Each row of the table is one of 13 films that contain palladium, and the columns give the mean nearest-neighbour distance and surface energy. These values were obtained by calculation with PET-OMat-S in UPET 0.3.1.

| crystal | crystal structure | film | mean nearest-neighbour distance (Å) | surface energy (J/m²) |
|---|---|---|---|---|
| Fe2CoPd(110) | P4/mmm | 5.8 Å | 2.469 | 2.0 |
| Fe3Pd2Pt(110) | P4/mmm | 3.8 Å | 2.569 | 1.9 |
| CoPdSi2(010) | P2_1/m | 6.6 Å | 2.262 | 1.7 |
| NiPd5(10-10) | P-3m1 | 7.2 Å | 2.620 | 1.5 |
| Zr2ZnPd(110) | P4/mmm | 9.5 Å | 2.790 | 1.4 |
| PdPtSi2(010) | P2_1/m | 7.1 Å | 2.400 | 1.3 |
| InPd3(100) | I4/mmm | 4.1 Å | 2.742 | 1.3 |
| PdSi(010) | Pnma | 6.9 Å | 2.405 | 1.2 |
| NiPdGe2(100) | Pmn2_1 | 5.4 Å | 2.393 | 1.0 |
| HfPdBi(110) | I4mm | 11.9 Å | 2.805 | 0.9 |
| PdSn(010) | Pnma | 7.8 Å | 2.680 | 0.9 |
| SrPd2Ge2(100) | I4/mmm | 8.7 Å | 2.641 | 0.7 |
| Rb2PdC2(11-20) | P-3m1 | 10.9 Å | 2.109 | 0.3 |

The surface energy and the mean nearest-neighbour distance do not follow each other in any clear way across these crystals. Scanning the mean nearest-neighbour distance column, you will find the largest value for HfPdBi(110), at 2.805 Å, and the smallest for Rb2PdC2(11-20), at 2.109 Å.